For 8 crystals of space group P4/mmm, the formation energy, bulk modulus and Young's modulus given here were calculated with vdW-DF-cx, using SIESTA 5.4.2.

| crystal | formation energy (eV/atom) | bulk modulus (GPa) | Young's modulus (GPa) |
|---|---|---|---|
| Sc2AlGaN4 | -1.567 | 207.1 | 378 |
| Sc2AlInN4 | -1.478 | 191.7 | 333 |
| KLaSn2O6 | -2.356 | 148.0 | 213 |
| VGa | -0.187 | 157.8 | 160 |
| ZrTiGe2 | -0.620 | 114.4 | 106 |
| YPbPTe | -0.784 | 63.9 | 91 |
| RbSr3AsSe2 | -1.441 | 34.2 | 46 |
| Li2SnPb | -0.322 | 34.3 | 38 |

The bulk modulus ranges from 34.2 GPa for RbSr3AsSe2 to 207.1 GPa for Sc2AlGaN4. In general, a higher bulk modulus goes together with a higher Young's modulus in this set, although the relation is not strict. An exception is VGa compared with KLaSn2O6: its bulk modulus is higher, 157.8 GPa against 148.0 GPa, yet its Young's modulus, 160 GPa, is lower than the 213 GPa of KLaSn2O6.